### Lattice parameter a and density of states near the Fermi level of crystals of the NiAs type

Using GPAW, the lattice parameter a and density of states near the Fermi level of the 14 crystals of the NiAs type collected in this table were computed with r2SCAN. The mean atomic mass is not a calculated result but follows directly from the chemical formula.

```
crystal   a (Å)  mean atomic mass (u)  DOS within 0.2 eV of the Fermi level (states/eV per atom)
SiC      2.8654                    20                                                      0.080
RuSi     3.3232                    65                                                      0.478
NiS      3.4165                    45                                                      0.654
RuGe     3.4307                    87                                                      0.529
CoSe     3.5347                    69                                                      0.778
ZnSe     3.7781                    72                                                      0.076
BeTe     3.8501                    68                                                      0.144
GaGe     3.9798                    71                                                      0.409
InSe     4.0111                    97                                                      0.348
TlSe     4.1352                   142                                                      0.326
MnSb     4.1434                    88                                                      0.403
PtSb     4.1773                   158                                                      0.448
MgPb     4.6046                   116                                                      0.499
GaPb     4.7643                   138                                                      0.422
```

There is a general tendency for the lattice parameter a to be larger where the mean atomic mass is higher. This does not hold for RuGe compared with BeTe. With a higher mean atomic mass, 87 u versus 68 u, RuGe nonetheless has a smaller lattice parameter a, 3.4307 Å versus 3.8501 Å.